The table lists the effective hole mass, lattice parameter a and shear modulus of 7 crystals of space group P312. All values were calculated with r2SCAN in VASP 6.6.1.

```
crystal   hole mass (mₑ)  a (Å)  shear modulus (GPa)
GaBiSeO6            0.57  5.019                72.07
GaBiSO6             0.61  4.886                76.48
GaBiTeO6            0.62  5.168                68.52
NbPbAsO6            0.64  5.185                45.13
PbSbAsO6            0.64  5.114                53.67
GaWBiO6             0.56  5.172                65.40
TaPbAsO6            0.62  5.154                49.59
```

The shear modulus ranges from 45.13 GPa for NbPbAsO6 to 76.48 GPa for GaBiSO6. The shear modulus and the lattice parameter a tend to move in opposite directions. A higher shear modulus usually goes with a smaller lattice parameter a. GaBiTeO6 and PbSbAsO6 go against this trend. GaBiTeO6 has the higher shear modulus of the two, 68.52 GPa against 53.67 GPa. Yet its lattice parameter a is larger: 5.168 Å against 5.114 Å. Among these crystals, 3 contain lead. Their mean shear modulus is 49.46 GPa. For the rest it is 70.62 GPa.